### Calculated densities of states near the Fermi level for crystals that contain oxygen

For 9 crystals that contain oxygen, densities of states near the Fermi level were computed with MN15-L, using VASP, and are collected below. Before these calculations, all crystal structures had been relaxed with r2SCAN. The mean atomic mass is not a calculated result but follows directly from the formula.

```
crystal           structure  mean atomic mass (u)  DOS within 0.2 eV of the Fermi level (states/eV per atom)
HfO                   P-62m                 97.24                                                        0.0
Ba2IrO4              I4/mmm                 75.84                                                        0.5
NbPbO3     cubic perovskite                 69.62                                                        0.4
Ba2TaRuO6             Fm-3m                 65.27                                                        0.3
ZrO                   P-62m                 53.61                                                        0.0
SrCuO2               P4/mmm                 45.79                                                        0.2
VO                    P-62m                 33.47                                                        0.6
TiO                   P-62m                 31.93                                                        0.1
VO2                P4_2/mnm                 27.65                                                        0.4
```

For this set, mean atomic mass shows no obvious dependence on density of states near the Fermi level.